Computed gap between filled and empty levels, change in volume per atom, distance to the site's neighbours and maximum atomic spin moment of arsenic-doped crystals that contain oxygen

The table lists the gap between filled and empty levels, change in volume per atom, distance to the site's neighbours and maximum atomic spin moment of 7 arsenic-doped crystals that contain oxygen. All values were calculated with r2SCAN in the unnamed plane-wave code.

<table>
<tr><th>crystal</th><th>crystal structure</th><th>defect</th><th>gap between filled and empty levels (eV)</th><th>change in volume (%)</th><th>mean distance to neighbours (Å)</th><th>max. spin moment of an atom (μB)</th></tr>
<tr><td>TiO2</td><td>Pnma</td><td>As-doped, cell of 24 atoms</td><td>0.000</td><td>6.2</td><td>2.481</td><td>0.422</td></tr>
<tr><td>SiO2</td><td>P6_322</td><td>As-doped, cell of 36 atoms</td><td>0.000</td><td>1.7</td><td>2.266</td><td>0.309</td></tr>
<tr><td>In2O3</td><td>R-3c</td><td>As-doped, cell of 40 atoms</td><td>0.511</td><td>3.9</td><td>2.499</td><td>0.382</td></tr>
<tr><td>Ca2SnO4</td><td>Pbam</td><td>As-doped, cell of 28 atoms</td><td>0.575</td><td>6.4</td><td>2.654</td><td>0.484</td></tr>
<tr><td>Li2O</td><td>Pnma</td><td>As-doped, cell of 48 atoms</td><td>0.831</td><td>9.5</td><td>2.390</td><td>0.350</td></tr>
<tr><td>ZrSiO4</td><td>I4_1/a</td><td>As-doped, cell of 24 atoms</td><td>0.970</td><td>7.6</td><td>2.248</td><td>0.332</td></tr>
<tr><td>SnP2O7</td><td>P-1</td><td>As-doped, cell of 40 atoms</td><td>1.849</td><td>2.7</td><td>2.247</td><td>0.314</td></tr>
</table>

The largest distance to the site's neighbours in the table belonged to As-doped Ca2SnO4 (2.654 Å), the smallest to As-doped SnP2O7 (2.247 Å). In most pairs of crystals, the one with the larger maximum atomic spin moment also had the larger distance to the site's neighbours. Not every pair followed it. As-doped TiO2 had a larger maximum atomic spin moment than As-doped In2O3 (0.422 μB against 0.382 μB), but a distance to the site's neighbours of 2.481 Å, which was smaller than the 2.499 Å of As-doped In2O3.